## Mean nearest-neighbour distance and density of crystals that contain silver

The numbers in this table are calculated, not measured: mean nearest-neighbour distance and density for 11 crystals that contain silver, from PBE runs in VASP.

```
crystal      structure  mean nearest-neighbour distance (Å)  density (g/cm³)
BaFeAgAs2        I-4m2                               2.7513            6.458
NaAgPdH4      P4_2/mmc                               1.8692            4.870
VAg3        Cu3Au type                               2.9204            8.828
AgSbO3            R-3c                               2.0952            7.394
La2AgPbSb4       P-4m2                               3.2268            7.679
Cs2AlAgI6       P4/mmm                               3.0838            4.644
Ag2Pd             Immm                               2.8563           10.572
Ag2SnPbI6         P4/m                               3.1869            4.943
Ag2AuAsO4        I-42m                               2.0006            7.520
LaAgO2           P-6m2                               2.4067            6.286
Al4Cu11Ag        P-4m2                               2.6042            7.343
```

We see no clear connection between density and mean nearest-neighbour distance for these crystals. A close match in density doesn't mean a close mean nearest-neighbour distance. Compare NaAgPdH4 (4.870 g/cm³, 1.8692 Å) with Ag2SnPbI6 (4.943 g/cm³, 3.1869 Å). Of all crystals in the table, Ag2Pd has the highest density (10.572 g/cm³) and Cs2AlAgI6 the lowest density (4.644 g/cm³).